## Computed maximum zone-centre phonon frequency without LO shift and volume per atom of crystals that contain zirconium

We calculated maximum zone-centre phonon frequency without LO shift and volume per atom for 12 crystals that contain zirconium with PET-OMAD-S in UPET, and the results are collected in the table below.

| crystal | structure | max. phonon at Γ, no LO shift (cm⁻¹) | volume per atom (Å³) |
|---|---|---|---|
| ZrZnSb2 | R3m | 220.1 | 30.6 |
| Zr4AlIn | P-6m2 | 275.8 | 20.8 |
| Zr2Au | I4/mmm | 208.0 | 20.5 |
| ZrTiSi2 | Pmmm | 366.5 | 15.8 |
| Zr2TiMoSi8 | Amm2 | 449.0 | 15.0 |
| ZrTi3Si4 | Pmmm | 374.3 | 15.0 |
| ZrSi3SnC3 | P3m1 | 856.4 | 14.3 |
| Zr5HfC3N3 | Cm | 637.6 | 12.2 |
| ZrHf3N4 | P4/mmm | 533.4 | 11.5 |
| ZrHfSi2O8 | C222 | 886.9 | 11.3 |
| ZrTa5C6 | P2/m | 690.4 | 11.2 |
| ZrTi5N6 | C2/m | 618.2 | 9.7 |

ZrZnSb2 comes out on top for volume per atom with 30.6 Å³, while ZrTi5N6 sits at the bottom with 9.7 Å³. Sorting by volume per atom mostly sorts by maximum zone-centre phonon frequency without LO shift in reverse: crystals with a larger volume per atom generally show a lower maximum zone-centre phonon frequency without LO shift. ZrSi3SnC3 and ZrTi5N6 are a case where it does not hold. ZrSi3SnC3 has 14.3 Å³ for volume per atom and ZrTi5N6 has 9.7 Å³, yet the maximum zone-centre phonon frequency without LO shift of ZrSi3SnC3 is higher, at 856.4 cm⁻¹ against 618.2 cm⁻¹. Look at ZrHf3N4 and ZrHfSi2O8: with volume per atom at 11.5 Å³ and 11.3 Å³ they are close, yet the maximum zone-centre phonon frequency without LO shift is 533.4 cm⁻¹ for one and 886.9 cm⁻¹ for the other.